For 18 point defects in crystals that contain germanium, outward shift of the neighbours and maximum shift of a host atom were calculated with Tersoff in LAMMPS and are tabulated below.

\begin{tabular}{lrrrr}
\hline
crystal & crystal structure & defect & mean outward shift of neighbours (Å) & max. shift of a host atom (Å) \\
\hline
Si7Ge & R3m & Si vacancy (site 5 of 7), cell of 31 atoms & 0.17 & 0.819 \\
Si5Ge3 & Amm2 & Si vacancy (site 1 of 4), cell of 31 atoms & 0.18 & 0.275 \\
Si2Ge & P3m1 & Si vacancy (site 3 of 8), cell of 35 atoms & 0.17 & 0.260 \\
Si11Ge5 & Pm & Ge vacancy (site 4 of 5), cell of 31 atoms & 0.15 & 0.230 \\
SiGe2 & C2/m & Si vacancy, +0.5\% biaxial strain in the (001) plane, cell of 35 atoms & 0.16 & 0.217 \\
SiGe4 & I-4m2 & Ge vacancy (site 1 of 5), cell of 49 atoms & 0.21 & 0.208 \\
Si5Ge2 & Cm & Si vacancy (site 4 of 10), cell of 27 atoms & 0.15 & 0.200 \\
Si3Ge2 & Imm2 & Si vacancy (site 5 of 6), cell of 29 atoms & 0.14 & 0.138 \\
Si11Ge3 & R3m & Ge vacancy (next to 4 Ge), cell of 41 atoms & 0.06 & 0.137 \\
Si3Ge5 & P3m1 & Si vacancy (site 2 of 3), cell of 31 atoms & 0.12 & 0.125 \\
SiGe3 & P-4m2 & Ge vacancy (next to 4 Ge), cell of 31 atoms & 0.12 & 0.122 \\
Si11Ge & P3m1 & Si-on-Ge antisite, cell of 48 atoms & -0.03 & 0.037 \\
Si7Ge5 & P3m1 & Ge-on-Si antisite (site 1 of 7), cell of 36 atoms & 0.04 & 0.036 \\
Si13Ge3 & Pm & Ge-on-Si antisite (site 12 of 13), cell of 32 atoms & 0.03 & 0.036 \\
Si4Ge & C2/m & Ge-on-Si antisite (site 1 of 4), cell of 30 atoms & 0.03 & 0.035 \\
SiGe & Pmna & Si-on-Ge antisite, −3\% biaxial strain in the (001) plane, cell of 32 atoms & -0.03 & 0.035 \\
SiGe5 & Imm2 & Ge-on-Si antisite, −0.75\% biaxial strain in the (001) plane, cell of 54 atoms & 0.03 & 0.034 \\
SiGe9 & I-4 & Ge-on-Si antisite, cell of 40 atoms & 0.03 & 0.033 \\
\hline
\end{tabular}

A larger maximum shift of a host atom tends to go with a larger outward shift of the neighbours. Compared with the Ge-on-Si antisite in Si4Ge, the Si-on-Ge antisite in Si11Ge has a larger maximum shift of a host atom, 0.037 Å against 0.035 Å, but a smaller outward shift of the neighbours, -0.03 Å against 0.03 Å. The maximum shift of a host atom ranges from 0.033 Å for the Ge-on-Si antisite in SiGe9 to 0.819 Å for the Si vacancy in Si7Ge.